**Computed values of densities of states near the Fermi level for crystals of space group P-3m1 that contain carbon**

I used GPAW with PBE to calculate the densities of states near the Fermi level of 13 crystals of space group P-3m1 that contain carbon. The table collects the results. The structures used here were relaxed beforehand with PBEsol. The mean atomic mass is listed for reference and follows from the formula alone.

| crystal | DOS within 0.2 eV of the Fermi level (states/eV per atom) | mean atomic mass (u) |
|---|---|---|
| TiMo2CN2 | 0.491 | 47 |
| HfW2CN2 | 0.421 | 98 |
| Ti5VC4 | 0.420 | 34 |
| Zr5VC4 | 0.317 | 56 |
| Hf5VC4 | 0.311 | 99 |
| TiTa2C3 | 0.302 | 74 |
| ZrTa2C3 | 0.284 | 82 |
| Zr2TaC2N | 0.278 | 67 |
| HfTa2C3 | 0.265 | 96 |
| Hf2TaC2N | 0.248 | 96 |
| Si2C | 0.218 | 23 |
| NbSiC2 | 0.193 | 36 |
| Hf2TiC3 | 0.144 | 73 |

The density of states near the Fermi level ranges from 0.144 states/eV per atom for Hf2TiC3 to 0.491 states/eV per atom for TiMo2CN2. The mean atomic mass and the density of states near the Fermi level do not appear to be related in any clear way here.

These results say nothing about whether each crystal can be made. Some of the crystals have so far been described only on paper.